# Table of minimum direct gaps for crystals that contain cadmium

This table covers 9 crystals that contain cadmium. It gives their minimum direct gaps, calculated with LDA. The program was ABINIT 10.8.3. A relaxation with PBEsol preceded these calculations. Mean atomic mass comes from the chemical formula alone, not from the calculations.

```json
[
  {"crystal": "ZnCdF4", "structure": "Cmmm", "minimum direct gap (eV)": 2.87, "mean atomic mass (u)": 42.30},
  {"crystal": "BeCdTeSe", "structure": "P3m1", "minimum direct gap (eV)": 1.10, "mean atomic mass (u)": 82.00},
  {"crystal": "BaCdPF", "structure": "P4/nmm", "minimum direct gap (eV)": 0.97, "mean atomic mass (u)": 74.93},
  {"crystal": "Mg2CdN2", "structure": "P-3m1", "minimum direct gap (eV)": 0.88, "mean atomic mass (u)": 37.81},
  {"crystal": "ZnCdTeSe", "structure": "P3m1", "minimum direct gap (eV)": 0.52, "mean atomic mass (u)": 96.09},
  {"crystal": "ZnCd2Te3", "structure": "P3m1", "minimum direct gap (eV)": 0.51, "mean atomic mass (u)": 112.17},
  {"crystal": "Cd2SeS", "structure": "P3m1", "minimum direct gap (eV)": 0.51, "mean atomic mass (u)": 83.96},
  {"crystal": "Cd4Se3S", "structure": "P-4m2", "minimum direct gap (eV)": 0.42, "mean atomic mass (u)": 89.83},
  {"crystal": "ZnCd2Se3", "structure": "P3m1", "minimum direct gap (eV)": 0.39, "mean atomic mass (u)": 87.85}
]
```

The minimum direct gap and the mean atomic mass tend to move in opposite directions. A larger minimum direct gap usually comes with a lower mean atomic mass. An exception: ZnCd2Te3 has a larger minimum direct gap than ZnCd2Se3 (0.51 eV against 0.39 eV). Its mean atomic mass is higher all the same (112.17 u against 87.85 u). The largest minimum direct gap belongs to ZnCdF4, at 2.87 eV. The smallest minimum direct gap belongs to ZnCd2Se3, at 0.39 eV. Of the crystals listed, 5 contain selenium. Mean minimum direct gap: 0.59 eV. Mean for the remainder: 1.31 eV.